The table below lists the volume per atom, elastic constant C33, Poisson's ratio and maximum zone-centre phonon frequency without LO shift of 14 crystals that contain copper, calculated with PET-OMat-S in UPET.

| crystal | structure | volume per atom (Å³) | C33 (GPa) | Poisson's ratio | max. phonon at Γ, no LO shift (cm⁻¹) |
|---|---|---|---|---|---|
| Mg2Cu4Te3S3 | P3m1 | 23.3 | 91.6 | 0.4129 | 363 |
| Mg2AlCuSe4 | I-42m | 24.5 | 75.1 | 0.3196 | 337 |
| CoCuAgMo | F-43m | 13.8 | 184.1 | 0.4041 | 214 |
| ZrCuPb2 | P4/nmm | 22.1 | 108.6 | 0.4182 | 156 |
| LiCu2 | P6/mmm | 12.7 | 186.5 | 0.3990 | 344 |
| InCuAu2 | P4/mmm | 17.5 | 129.6 | 0.4121 | 147 |
| Cu3PS3 | R3c | 17.7 | 51.1 | 0.3024 | 415 |
| Al2Cu3Ag | P3m1 | 14.1 | 201.0 | 0.4191 | 303 |
| NbCu | NiAs type | 16.7 | 196.1 | 0.4038 | 333 |
| Co3Cu | P-6m2 | 11.1 | 312.9 | 0.3068 | 277 |
| Cu2AgRh | P3m1 | 14.0 | 230.4 | 0.3469 | 238 |
| MgCd2CuS4 | P3m1 | 23.2 | 90.3 | 0.3730 | 342 |
| AlCuPt2 | P3m1 | 14.5 | 316.9 | 0.3521 | 361 |
| CdCuSe2 | R3m | 24.9 | 81.2 | 0.4047 | 187 |

As a rule, the elastic constant C33 goes down as the volume per atom goes up, though not in every case. It does not hold for AlCuPt2 and LiCu2. Here the crystal with the larger volume per atom, AlCuPt2 (14.5 Å³ against 12.7 Å³), is also the one whose elastic constant C33 is higher (316.9 GPa against 186.5 GPa). Likewise, Mg2Cu4Te3S3 does not follow the pattern relative to Cu3PS3. Its volume per atom is larger (23.3 Å³, compared with 17.7 Å³ for Cu3PS3), and yet its elastic constant C33 of 91.6 GPa is higher than the value of 51.1 GPa for Cu3PS3. Averaged over the 3 crystals that contain sulfur, the elastic constant C33 is 77.7 GPa. For the rest it is 183.9 GPa.